Each row of the table is one of 20 point defects in crystals that contain copper. The columns hold maximum shift of a host atom and density of states near the Fermi level, and these were computed in VASP 6.6.1 with LDA.

```
crystal      crystal structure                                                                 defect  max. shift of a host atom (Å)  DOS within 0.4 eV of the Fermi level (states/eV per atom)
Be3Cu                     C2/m                             Be vacancy (site 1 of 3), cell of 23 atoms                           0.20                                                       0.18
BaCuP                 P6_3/mmc                                       H interstitial, cell of 25 atoms                           0.13                                                       0.24
CaCuO2                  P4/mmm                                    Cu-on-Ca antisite, cell of 32 atoms                           0.15                                                       0.25
Cu                         fcc                                       O interstitial, cell of 28 atoms                           0.16                                                       0.28
Cu7Pd                     Pmmm                                    Cu-on-Pd antisite, cell of 32 atoms                           0.05                                                       0.29
CuSnO2                      Pm                             Sn vacancy (site 2 of 3), cell of 23 atoms                           1.28                                                       0.31
CuSn                 NiAs type                                           Cu vacancy, cell of 31 atoms                           0.09                                                       0.32
MgCuO2                I4_1/amd                                       H interstitial, cell of 33 atoms                           0.32                                                       0.32
Al5Ni2Cu2Pt               P3m1                                      Ni interstitial, cell of 31 atoms                           0.56                                                       0.33
BaCu3O4                   Cmmm                             Cu vacancy (site 2 of 2), cell of 31 atoms                           0.23                                                       0.36
Hf3Cu4Ge2                P-62m                             Cu vacancy (9-fold site), cell of 26 atoms                           0.26                                                       0.37
Mg2Cu3Ag                  R-3m                                    Cu-on-Ag antisite, cell of 24 atoms                           0.09                                                       0.37
YCu4Pt                   F-43m                                     Cu-on-Y antisite, cell of 24 atoms                           0.08                                                       0.42
Al2CoCu                 P4/mmm                                    Cu-on-Al antisite, cell of 32 atoms                           0.06                                                       0.45
Hf2Cu                   I4/mmm                                       O interstitial, cell of 28 atoms                           0.32                                                       0.59
TiCu                    P4/nmm  Cu vacancy, −1.5% biaxial strain in the (001) plane, cell of 31 atoms                           0.07                                                       0.60
ZnCuO2                    P3m1                                           Cu vacancy, cell of 35 atoms                           1.06                                                       0.60
Cu2IN                    I-4m2                                            N vacancy, cell of 35 atoms                           0.12                                                       0.64
CoNiCu                    P3m1                                    Cu-on-Co antisite, cell of 27 atoms                           0.03                                                       1.07
TaCo3CuW                   R3m                                           Ta vacancy, cell of 23 atoms                           0.31                                                       1.26
```

The largest maximum shift of a host atom in this set belongs to the Sn vacancy in CuSnO2, and the smallest maximum shift of a host atom belongs to the Cu-on-Co antisite in CoNiCu. Their values are 1.28 Å and 0.03 Å. We find no clear trend connecting density of states near the Fermi level and maximum shift of a host atom for these crystals.